The table below lists the lattice parameter c and volume per atom of 10 crystals of space group P31m, all calculated with PBEsol in SIESTA.

```
crystal,c (Å),volume per atom (Å³)
Si5GeC6,5.114,10.724
Al6PN5,5.183,11.819
Mg3Si2GeN6,5.332,11.401
MgZn3Cd2O6,5.394,13.233
MgZn2Cd3O6,5.607,13.851
Si9GeSn2,6.597,22.728
Mg3Si2GeP6,6.645,22.030
AlGa2Ag3S6,6.820,18.513
Mg3Si2GeAs6,6.851,24.897
Mg3Si2GeSb6,7.452,31.415
```

No crystal in the table exceeds the lattice parameter c of Mg3Si2GeSb6, which is 7.452 Å, and none falls below that of Si5GeC6, which is 5.114 Å. As a general tendency, where the volume per atom is larger, the lattice parameter c is larger too. Compare Si9GeSn2 with AlGa2Ag3S6. The volume per atom of Si9GeSn2 is larger (22.728 Å³ against 18.513 Å³), while its lattice parameter c is smaller (6.597 Å against 6.820 Å).